Calculated with r2SCAN in VASP, the Young's modulus and effective electron mass of 6 crystals that contain cobalt are set out below.

| crystal | structure | Young's modulus (GPa) | electron mass (mₑ) |
|---|---|---|---|
| ZrCoAs | half-Heusler | 227.09 | 2.216 |
| NbCoSi | half-Heusler | 297.34 | 0.233 |
| NbCoGe | half-Heusler | 275.28 | 1.672 |
| Nb2Co2SiGe | P-4m2 | 287.54 | 0.254 |
| Nb4Co4Si3Ge | P-43m | 292.83 | 0.243 |
| Nb4Co4SiGe3 | P-43m | 281.65 | 0.262 |

Sorting the table by effective electron mass gives precisely the opposite order to sorting it by Young's modulus. The highest Young's modulus in the table belongs to NbCoSi, at 297.34 GPa, and the lowest to ZrCoAs, at 227.09 GPa.